## Crystals of space group I-4m2: calculated elastic constant C44 and elastic constant C13

For 16 crystals of space group I-4m2, the table lists the elastic constant C44 and elastic constant C13 as computed with PBEsol. I ran all calculations in GPAW.

```
crystal    C44 (GPa)  C13 (GPa)
ScSnSe2I         7.5         29
ScGeSe2I         9.5         34
Mg3Te2Se        17.5         35
Mg2HgSe2S       22.6         46
MgHg2S3         24.1         53
AlGa2Bi3        27.1         33
MgZn2Se3        28.9         49
TiSnO4          31.0        140
AlGa2Sb3        38.5         39
Si2Sn           53.0         49
Si2Ge3Sn        55.2         48
Al2BAsP2        59.6         69
TiSi2C3         65.9        140
Si2PbC3        142.8        118
Si2SnC3        171.9        128
Si2GeC3        222.7        140
```

- The series Si2GeC3 140 GPa, Si2SnC3 128 GPa, Si2PbC3 118 GPa shows a steady decline in elastic constant C13 from one member to the next.
- In general, the elastic constant C44 is higher where the elastic constant C13 is higher, although the trend is not strict.
- An exception: MgHg2S3 has a higher elastic constant C13 than AlGa2Sb3 (53 GPa against 39 GPa), yet its elastic constant C44 of 24.1 GPa is lower than the 38.5 GPa of AlGa2Sb3.